**Table of minimum direct gaps for crystals that contain oxygen**

The table lists 10 crystals that contain oxygen together with their minimum direct gaps, calculated with HSE06 in VASP. The structures used here are those obtained earlier by relaxation with PBEsol. No calculation enters the mean atomic mass, which is given by the formula of each crystal.

| crystal | structure | mean atomic mass (u) | minimum direct gap (eV) |
|---|---|---|---|
| Na2SrV4O12 | P4/nbm | 28 | 4.484 |
| TiO2 | C2/m | 27 | 4.591 |
| K2O | antifluorite | 31 | 3.719 |
| Cs2O | R-3m | 94 | 2.553 |
| Bi2O3 | R-3c | 93 | 3.539 |
| Sr2TaGaO6 | Fm-3m | 52 | 5.537 |
| NbInO4 | Cmmm | 45 | 3.537 |
| BeO | P4_2/mnm | 13 | 9.142 |
| MgZnSn2O6 | R3 | 42 | 3.851 |
| TiSnO4 | C2 | 38 | 3.907 |

The minimum direct gap ranges from 2.553 eV for Cs2O to 9.142 eV for BeO. Crystals with a higher mean atomic mass tend to have a smaller minimum direct gap. The tendency does not hold for Sr2TaGaO6 and K2O. With a mean atomic mass of 52 u, Sr2TaGaO6 exceeds K2O (31 u), but the minimum direct gap of Sr2TaGaO6, 5.537 eV, is larger than that of K2O, 3.719 eV.